## Ionisation energy, electron affinity and band gap for single layers

GPAW 26.7.0 was used with LDA to calculate the ionisation energy, electron affinity and band gap of the 13 single layers tabulated below. All structures were relaxed with PBE in an earlier step, and were not relaxed again for these calculations.

| crystal | ionisation energy (eV) | electron affinity (eV) | band gap (eV) |
|---|---|---|---|
| SnO | 5.6 | 2.75 | 2.84 |
| WMoTe2S2 | 5.2 | 3.99 | 1.23 |
| MgCdCl4 | 8.3 | 4.24 | 4.03 |
| WMoSe2S2 | 5.7 | 4.27 | 1.47 |
| CaCdCl4 | 8.3 | 4.46 | 3.83 |
| Sb2Se3 | 5.3 | 4.55 | 0.72 |
| NbReWS6 | 6.0 | 4.72 | 1.26 |
| NbReS4 | 6.0 | 4.77 | 1.20 |
| CrI3 | 5.9 | 4.81 | 1.12 |
| CrMoGe2Te6 | 5.2 | 5.14 | 0.00 |
| BiPS3 | 6.1 | 5.60 | 0.54 |
| SiGeSn2Se6S2 | 6.2 | 5.86 | 0.30 |
| Nb2WMoS8 | 6.2 | 6.12 | 0.00 |

Crystals with a larger band gap generally have a smaller electron affinity, although the pattern is not without exceptions. One counter-example is CaCdCl4, whose band gap of 3.83 eV is larger than the 1.23 eV of WMoTe2S2. Even so, its electron affinity is larger, at 4.46 eV compared with 3.99 eV. A further case is MgCdCl4, whose band gap (4.03 eV) is larger than that of SnO (2.84 eV) but whose electron affinity (4.24 eV) is larger than that of SnO (2.75 eV). Averaged over the 7 entries that contain sulfur, the band gap is 0.86 eV, compared with 2.09 eV for the rest.